For 9 crystals of three elements, we calculated the formation energy, Poisson's ratio and bulk modulus. The calculations used MACE-MPA-0 and were carried out in MACE.

| crystal | structure | formation energy (eV/atom) | Poisson's ratio | bulk modulus (GPa) |
|---|---|---|---|---|
| MnInCo2 | Heusler | 0.05 | 0.30 | 142.99 |
| MgCdTe2 | I-42d | -0.69 | 0.34 | 32.66 |
| Mg6ZnS7 | R-3m | -1.29 | 0.25 | 71.86 |
| Cr2WSi6 | C222 | -0.32 | 0.23 | 228.50 |
| BaHfSe2 | R3m | -1.01 | 0.46 | 48.01 |
| GeSnC3 | R3m | 0.98 | 0.35 | 158.83 |
| Al2CuRh3 | P4/mmm | -0.75 | 0.28 | 189.51 |
| Cd4As2Se | P-6m2 | -0.18 | 0.37 | 38.56 |
| Ru2SiGe | Pmc2_1 | -0.42 | 0.27 | 194.18 |

Look down the table, and a pattern appears. A higher Poisson's ratio generally goes with a lower bulk modulus. BaHfSe2 and MgCdTe2 go against this tendency. BaHfSe2 has the higher Poisson's ratio, 0.46 against 0.34. Yet its bulk modulus is higher, 48.01 GPa against 32.66 GPa. Cr2WSi6 has the highest bulk modulus in the table. The lowest belongs to MgCdTe2.